# Crystals of three elements: band gaps

In this section we compare 11 crystals of three elements. With HSE06 in VASP 6.6.1, we calculate their band gaps, which the table lists. We first relax all structures with r2SCAN and then carry out the calculations on them. The formula of each crystal fixes its mean atomic mass, so this column is not a result of the calculations.

```
crystal,mean atomic mass (u),band gap (eV)
ScIn3N4 (Pm),55.7,1.689
ZnBeS2 (I-42d),34.6,4.158
ScIn5N6 (P3m1),58.6,1.217
AlBiO3 (P-3m1),56.8,2.481
ScGa5N6 (R3),39.8,3.428
LiAlO2 (I4_1/amd),16.5,8.137
LiGaTe2 (I4/mcm),83.0,0.690
Zn2TeSe (P3m1),84.3,1.512
Ga3InP4 (P-4m2),56.0,2.221
Mg6SbAs3 (R-3m),49.2,0.405
Ga3In2As5 (Imm2),81.3,0.802
```

The band gap and the mean atomic mass mostly move in opposite directions: a larger band gap usually comes with a lower mean atomic mass. The trend breaks for Zn2TeSe and Mg6SbAs3. Although the band gap of Zn2TeSe is larger (1.512 eV, compared with 0.405 eV for Mg6SbAs3), the mean atomic mass of Zn2TeSe is higher (84.3 u, compared with 49.2 u). Of all the crystals here, LiAlO2 shows the largest band gap, at 8.137 eV, while Mg6SbAs3 shows the smallest band gap, at 0.405 eV.